### Calculated distance to the site's neighbours and gap between filled and empty levels for antimony-doped crystals that contain phosphorus

This memo covers 12 antimony-doped crystals that contain phosphorus. For each, distance to the site's neighbours and gap between filled and empty levels were calculated with PBEsol, using VASP.

```
crystal     crystal structure                      defect  mean distance to neighbours (Å)  gap between filled and empty levels (eV)
NaPN2                   I-42d  Sb-doped, cell of 32 atoms                           1.9606                                       3.4
CdP2                   Pna2_1  Sb-doped, cell of 24 atoms                           2.4847                                       1.2
Al3Ga3P2N4                 Cm  Sb-doped, cell of 36 atoms                           2.5334                                       1.7
AlP                  wurtzite  Sb-doped, cell of 36 atoms                           2.5840                                       1.6
CdSnP2                  I-42d  Sb-doped, cell of 32 atoms                           2.5887                                       0.0
Al5AsP4                 I-4m2  Sb-doped, cell of 30 atoms                           2.5954                                       1.3
Al4As3P                  Amm2  Sb-doped, cell of 32 atoms                           2.5982                                       1.1
ZnSnP2                  I-42d  Sb-doped, cell of 32 atoms                           2.6026                                       0.0
In3AsP2                  Pmm2  Sb-doped, cell of 24 atoms                           2.7563                                       0.0
In6As5P                    Pm  Sb-doped, cell of 24 atoms                           2.7616                                       0.0
Mg3AsP                   Pmm2  Sb-doped, cell of 30 atoms                           2.7790                                       0.0
CaCd2P2                 P-3m1  Sb-doped, cell of 30 atoms                           2.8866                                       0.0
```

Sorting by gap between filled and empty levels roughly reverses the order by distance to the site's neighbours. A larger gap between filled and empty levels mostly means a smaller distance to the site's neighbours. An exception: Sb-doped AlP has a larger gap between filled and empty levels than Sb-doped CdP2 (1.6 eV, 1.2 eV), but a larger distance to the site's neighbours (2.5840 Å, 2.4847 Å). The distance to the site's neighbours ranges from 1.9606 Å for Sb-doped NaPN2 to 2.8866 Å for Sb-doped CaCd2P2.